## Computed band gap and refractive index for crystals that contain silicon

All entries in the table come from r2SCAN calculations in the unnamed plane-wave code and give the band gap and refractive index of 11 crystals that contain silicon.

| crystal | structure | band gap (eV) | long-wavelength refractive index |
|---|---|---|---|
| Lu2Si2O7 | P2_1/m | 5.703 | 1.779 |
| Mg2Zn2SiSnO8 | Imm2 | 2.624 | 1.905 |
| Li2ZnSiS4 | Pmn2_1 | 3.407 | 2.082 |
| Mg2SiGeN4 | I-4 | 4.035 | 2.103 |
| SiGe4SnN8 | Pm | 2.415 | 2.209 |
| Zn2SiGeN4 | P2_1 | 2.846 | 2.224 |
| Si5GeN8 | R-3m | 3.052 | 2.264 |
| SiPb2O4 | I4/mmm | 1.658 | 2.447 |
| CaCu2SiSeS3 | Cm | 1.834 | 2.521 |
| ZnCu2SiS4 | Pmn2_1 | 1.787 | 2.588 |
| GaCuSiSe4 | I-4 | 1.881 | 2.734 |

GaCuSiSe4 has the highest refractive index (2.734) and Lu2Si2O7 the lowest refractive index (1.779). In most cases, the larger the band gap, the lower the refractive index. The trend does not hold for GaCuSiSe4 and SiPb2O4, among others: GaCuSiSe4 has the larger band gap of the two (1.881 eV against 1.658 eV) but a higher refractive index (2.734 against 2.447). The same kind of exception is seen for Mg2SiGeN4 relative to Mg2Zn2SiSnO8. The band gap of Mg2SiGeN4 is larger at 4.035 eV versus 2.624 eV, yet its refractive index of 2.103 is higher than the 1.905 found for Mg2Zn2SiSnO8. Grouping the crystals by whether they contain copper gives a mean refractive index of 2.614 for the 3 that do and 2.127 for the others.